Calculated Fermi velocity and lattice parameter a are tabulated for 8 crystals of space group P4/mmm that contain nitrogen. Calculations were done with PBE in the unnamed code.

```
crystal	mean Fermi velocity (×10⁵ m/s)	a (Å)
TiNbN2	7.671	3.08
In2CN	4.955	3.37
NbRuN2	3.987	3.11
Hf2CN	8.949	3.25
ZrAlCN	5.104	3.15
Sc2CN	5.201	3.25
ZrNbN2	8.183	3.19
Zr2CN	7.977	3.29
```

Of all entries, Hf2CN has the highest Fermi velocity (8.949 ×10⁵ m/s) and NbRuN2 the lowest (3.987 ×10⁵ m/s). No consistent trend links the lattice parameter a to the Fermi velocity across these crystals.